Using the unnamed code and r2SCAN+rVV10, I worked out the density, effective hole mass, band gap and effective electron mass of 14 crystals of 5 elements. The results are gathered in the table.

| crystal | density (g/cm³) | hole mass (mₑ) | band gap (eV) | electron mass (mₑ) |
|---|---|---|---|---|
| SrHfSnPbO6 (Pmmm) | 8.4 | 0.62 | 3.92 | 0.5 |
| NaLiTaNbO6 (R3) | 5.9 | 2.35 | 3.75 | 1.2 |
| SrHfTiPbO6 (Pmmm) | 7.9 | 0.50 | 2.66 | 0.8 |
| SrMgMoPbO6 (I-4) | 6.9 | 1.29 | 2.37 | 1.2 |
| ZrTiSnPbO6 (R3m) | 7.0 | 0.76 | 2.29 | 1.8 |
| ZnBe3TeSe2S (Cm) | 4.5 | 0.37 | 2.10 | 0.3 |
| Cd4SiGeSn2O12 (R-3) | 7.5 | 2.05 | 1.92 | 0.2 |
| ZnBe3Te2SeS (Cm) | 4.7 | 0.33 | 1.90 | 0.3 |
| Mg2Zn3CdSe5S (P3m1) | 4.5 | 0.48 | 1.72 | 0.2 |
| MgZnCd2S2O2 (Amm2) | 4.6 | 0.51 | 1.61 | 0.2 |
| Mg2Zn2Cd2Se5S (P3m1) | 4.6 | 0.48 | 1.57 | 0.2 |
| MgZn3Cd2Se3S3 (P31m) | 4.6 | 0.44 | 1.54 | 0.2 |
| Mg2ZnCd3Se5S (P3m1) | 4.7 | 0.43 | 1.43 | 0.2 |
| Cu2Bi2SeSO2 (P4mm) | 8.7 | 0.64 | 0.72 | 0.3 |

The band gaps range from 0.72 eV for Cu2Bi2SeSO2 up to 3.92 eV for SrHfSnPbO6. The band gap and the effective electron mass largely move in step: the larger the one, the larger the other, as a rule. Cd4SiGeSn2O12 and Cu2Bi2SeSO2 break the pattern. With 1.92 eV, Cd4SiGeSn2O12 has the larger band gap (against 0.72 eV for Cu2Bi2SeSO2), while its effective electron mass of 0.2 mₑ is smaller than the 0.3 mₑ of Cu2Bi2SeSO2. Splitting the table in two, I get a mean band gap of 1.57 eV for the 8 crystals that contain sulfur and of 2.82 eV for the rest.